**Calculated lattice parameter a and density of crystals of space group R3m that contain arsenic**

This exercise uses calculated data for 11 crystals of space group R3m that contain arsenic. The table gives lattice parameter a and density, obtained with optB88-vdW in SIESTA. One column is not a calculated result. The mean atomic mass follows from the formula of each crystal.

```
crystal	a (Å)	mean atomic mass (u)	density (g/cm³)
Al5As3P2	4.0063	42.2	3.079
GaBAsP	3.6805	46.6	4.352
Cd2AsCl	4.4816	83.8	4.791
Ga2In2As3P	4.2046	78.1	4.923
AlIn4As5	4.3257	86.1	4.990
In5As3P2	4.3236	86.1	5.002
Cd2AsBr	4.4990	94.9	5.120
Ga2In2SbAs3	4.3221	89.5	5.167
In5Sb4As	4.6380	113.6	5.352
Cd2AsI	4.5280	106.7	5.357
HgSnBiAs	4.5953	150.8	7.210
```

A tendency appears when we sort by the lattice parameter a. As the lattice parameter a becomes larger, the mean atomic mass mostly becomes higher. Cd2AsCl and Ga2In2SbAs3 run against this tendency. Although Cd2AsCl has the larger lattice parameter a (4.4816 Å, compared with 4.3221 Å for Ga2In2SbAs3), its mean atomic mass of 83.8 u is lower than the 89.5 u of Ga2In2SbAs3.